Crystals of space group C2/m, with band gap and maximum atomic spin moment

This table holds calculated band gap and maximum atomic spin moment for 6 crystals of space group C2/m. The method is LDA, and the program is CP2K. The geometries come from an earlier relaxation with r2SCAN, not from the method used for the values. Mean atomic mass comes straight from the formula, not from the calculations. Band gaps calculated with LDA are usually smaller than measured ones.

| crystal | band gap (eV) | max. spin moment of an atom (μB) | mean atomic mass (u) |
|---|---|---|---|
| NaNiO2 | 0.0 | 0.7 | 28.4 |
| V2Mn2O7 | 0.3 | 4.5 | 29.4 |
| Na3Ti2CoO6 | 0.6 | 2.2 | 26.6 |
| MgMnO2 | 1.1 | 4.7 | 27.8 |
| MnH4Br2O2 | 1.9 | 4.8 | 27.9 |
| MnH4Cl2O2 | 1.9 | 4.8 | 18.0 |

Crystals with a larger band gap mostly have a larger maximum atomic spin moment too. Na3Ti2CoO6 and V2Mn2O7 go against this. Na3Ti2CoO6 has the larger band gap, 0.6 eV to 0.3 eV, while its maximum atomic spin moment of 2.2 μB is smaller than the 4.5 μB of V2Mn2O7.